In this section I turn to 12 crystals that contain nitrogen. Their minimum direct gaps, as listed below, come from calculations with LDA that I carried out in CP2K 2026.2. I did not relax the structures with the method used for the properties but beforehand, with PBEsol. The mean atomic mass in the table is not a result of the calculations. It follows directly from the chemical formula.

```
crystal,structure,mean atomic mass (u),minimum direct gap (eV)
MgGeN2,R3m,31.2,0.2
YScAl2N4,P2/m,30.5,0.6
Y6ScInN8,R-3m,50.3,0.7
Sc4AlGaIn2N8,Cm,38.6,1.0
Al2GaInN4,P3m1,36.8,1.0
Y2Sc2GaN5,R3m,40.7,1.0
NaSnN,P6_3mc,51.9,1.4
B3PN2,I-4m2,15.2,1.6
ScAlIn2N4,R3m,44.7,1.6
ScB4N5,R3m,15.8,2.0
Sc2InN3,P-3m1,41.1,2.0
ScAl2GaN4,P-42m,28.1,3.4
```

I can see no clear relation between minimum direct gap and mean atomic mass in this table. No crystal in the table exceeds ScAl2GaN4 in minimum direct gap (3.4 eV), and none falls below MgGeN2 (0.2 eV). The mean minimum direct gap is 0.8 eV for the 3 crystals that contain yttrium and 1.6 eV for all the others.